### Band gap and volume per atom of crystals that contain zinc

This table gives calculated values of band gap and volume per atom for 11 crystals that contain zinc. The calculations were done with PBE in the unnamed plane-wave code. Unlike the other columns, the mean atomic mass is simply worked out from the formula of each crystal.

| crystal | band gap (eV) | volume per atom (Å³) | mean atomic mass (u) |
|---|---|---|---|
| MgZnO2 (R-3m) | 2.4 | 9.885 | 30.42 |
| Ba2ZnMoO6 (Fm-3m) | 2.3 | 13.683 | 53.20 |
| ZnPb2Cl6 (I4/mmm) | 2.1 | 24.982 | 76.94 |
| MgZn2O3 (Cm) | 1.4 | 12.279 | 33.84 |
| MgZn3O4 (P3m1) | 1.2 | 12.294 | 35.56 |
| MgZn3Sn2Se3S3 (P31m) | 0.7 | 26.077 | 65.91 |
| ZnHg2Te3 (C2) | 0.6 | 31.846 | 141.56 |
| Ba4Zn3CdSe4O4 (Pm) | 0.6 | 23.559 | 77.36 |
| ZnGaCuSb2 (Pmmm) | 0.0 | 22.050 | 88.43 |
| ZnIn2SiO6 (P-6m2) | 0.0 | 12.107 | 41.91 |
| Cu2ZnSnSe4 (I-42m) | 0.0 | 23.925 | 78.38 |

The volume per atom ranges from 9.885 Å³ for MgZnO2 up to 31.846 Å³ for ZnHg2Te3. As a rule, crystals with a larger volume per atom also have a higher mean atomic mass, though there are exceptions. Not every pair follows this. The mean atomic mass of MgZn3Sn2Se3S3 (65.91 u) is lower than that of ZnGaCuSb2 (88.43 u), even though MgZn3Sn2Se3S3 has a larger volume per atom, 26.077 Å³ against 22.050 Å³. If we pick out the 6 crystals that contain oxygen, their average volume per atom is 13.968 Å³. For the others, it is 25.776 Å³.